This table holds 17 films that contain scandium. For each one it gives the ionisation energy, minimum direct gap and mean nearest-neighbour distance, as calculated with PBEsol in Quantum ESPRESSO 7.5.

```
crystal	crystal structure	film	ionisation energy (eV)	minimum direct gap (eV)	mean nearest-neighbour distance (Å)
Sc2GeTe4(100)	I-4m2	8.7 Å	4.708	0.6	2.789
La2ScAlO6(11-20)	R-3	5.6 Å	5.872	3.9	1.979
Sc3In2N5(100)	C2/m	9.3 Å	3.711	0.1	2.088
ScAl5N6(010)	C2/m	13.2 Å	4.686	0.9	1.979
YSc2InN4(100)	I-4m2	4.6 Å	3.616	1.0	2.166
ScGaN2(11-20)	R3m	5.0 Å	4.314	1.4	1.927
ScN(110)	rock salt	9.5 Å	3.372	0.7	2.106
ScTaO4(110)	I4_1md	9.5 Å	7.753	3.7	1.922
Sc2AlGaN4(110)	P4/mmm	8.7 Å	3.798	0.5	2.069
Y2Sc2InN5(110)	I4mm	9.4 Å	3.467	0.9	2.225
ScInN2(11-20)	R-3m	6.5 Å	4.308	0.4	2.118
ScAlO3(11-20)	R3c	10.1 Å	6.678	3.9	1.895
ScAlGaN3(110)	I4mm	6.5 Å	4.205	1.5	2.029
Sc3Al2N5(110)	I4/mmm	4.3 Å	3.569	1.2	2.046
YSc4N5(110)	I4/m	5.1 Å	3.938	1.2	2.054
ScAlN2(10-10)	R-3m	3.5 Å	4.417	1.9	1.945
Sc2InN3(001)	Immm	19.2 Å	3.749	0.4	2.181
```

Crystals with a larger minimum direct gap mostly have a smaller mean nearest-neighbour distance. There are exceptions. Compare Y2Sc2InN5(110) and Sc3In2N5(100): minimum direct gap 0.9 eV and 0.1 eV, mean nearest-neighbour distance 2.225 Å and 2.088 Å. Here the crystal with the larger minimum direct gap has the larger mean nearest-neighbour distance, against the trend. The same happens with YSc2InN4(100) and Sc2AlGaN4(110). Here YSc2InN4(100) has the larger minimum direct gap (1.0 eV, while Sc2AlGaN4(110) has 0.5 eV). Still, YSc2InN4(100) has the larger mean nearest-neighbour distance: 2.166 Å against 2.069 Å. The mean nearest-neighbour distance is largest for Sc2GeTe4(100) (2.789 Å) and smallest for ScAlO3(11-20) (1.895 Å).